We run PET-OMAD-S+D3(BJ) calculations in UPET on 17 crystals of space group R3m and collect their density and mean nearest-neighbour distance in the table below.

| crystal | density (g/cm³) | mean nearest-neighbour distance (Å) |
|---|---|---|
| AlIn3Sb4 | 5.57 | 2.7269 |
| Cd2TeSe | 5.96 | 2.6486 |
| In7Sb2As5 | 5.81 | 2.6399 |
| CdSe | 5.83 | 2.6057 |
| ZnCdTeSe | 5.90 | 2.5079 |
| Al7Sb2As5 | 4.02 | 2.4679 |
| Ga7Sb2As5 | 5.58 | 2.4563 |
| Mg5SeS4 | 2.42 | 2.4312 |
| Ga3AlAs4 | 5.04 | 2.4274 |
| Ga5AsP4 | 4.54 | 2.3385 |
| YSc2GaN4 | 5.65 | 2.2154 |
| AlB3SbAs3 | 5.09 | 2.1659 |
| Mg5Zn3O8 | 4.98 | 2.0939 |
| InAlN2 | 5.56 | 1.9424 |
| Al6GaN7 | 3.75 | 1.8865 |
| SiC | 3.27 | 1.8749 |
| ZrSi3O8 | 2.12 | 1.6384 |

Density and mean nearest-neighbour distance tend to move together here: a higher density usually comes with a larger mean nearest-neighbour distance. Take InAlN2 and Mg5SeS4. The density of InAlN2 is higher, 5.56 g/cm³ against 2.42 g/cm³, but its mean nearest-neighbour distance, 1.9424 Å, is smaller than that of Mg5SeS4, 2.4312 Å.